**Mean nearest-neighbour distance and surface energy computed for a set of films that contain oxygen**

Computed values of the mean nearest-neighbour distance and surface energy are given for 6 films that contain oxygen. We used MACE-MPA-0+D3(BJ) within MACE.

| crystal | crystal structure | film | mean nearest-neighbour distance (Å) | surface energy (J/m²) |
|---|---|---|---|---|
| HfO2(010) | P2_1/c | 7.7 Å | 2.02 | 2.8 |
| YTaO4(001) | P2_1 | 5.3 Å | 2.03 | 2.2 |
| Sc2O3(10-11) | R-3c | 4.4 Å | 2.00 | 1.7 |
| InCuO2(11-20) | R-3m | 8.4 Å | 1.92 | 1.1 |
| Ta2O5(010) | Cmmm | 6.6 Å | 1.93 | 0.9 |
| LiNbO3(0001) | R-3 | 18.9 Å | 1.94 | 0.7 |

At 2.03 Å, YTaO4(001) shows the largest mean nearest-neighbour distance of the set. InCuO2(11-20) shows the smallest, with 1.92 Å. Crystals with a higher surface energy tend to have a larger mean nearest-neighbour distance. The trend is not strict. InCuO2(11-20) and LiNbO3(0001) run against this trend. InCuO2(11-20) has the higher surface energy (1.1 J/m² against 0.7 J/m²). Yet its mean nearest-neighbour distance is smaller (1.92 Å against 1.94 Å).